**The lattice parameter a and density of crystals of space group P-4 that contain oxygen**

In this example, SevenNet 0.13.0 and SevenNet-0 were used to calculate the lattice parameter a and density for 8 crystals of space group P-4 that contain oxygen, and the results are collected in the table below. The column with the mean atomic mass is worked out from the formula and is not an output of the calculations.

```
crystal	a (Å)	density (g/cm³)	mean atomic mass (u)
LiI3O8	7.9296	4.507	42.97
LaSc2Al2Bi3O12	5.5338	7.542	55.09
Si6GeCO16	6.8653	2.508	21.21
TiSi3O8	5.3151	1.973	21.68
La3Sc2Al2BiO12	5.5470	6.550	48.08
NaI3O8	8.2578	4.242	44.31
NaLiI6O16	8.0770	4.372	43.64
Ti3SnO8	5.8900	2.193	32.53
```

A first guess might be that lattice parameter a and density go together, but in this table they show no clear relation. Of the crystals listed, 3 contain iodine. Their mean lattice parameter a is 8.0881 Å, while the others have a mean of 5.8302 Å.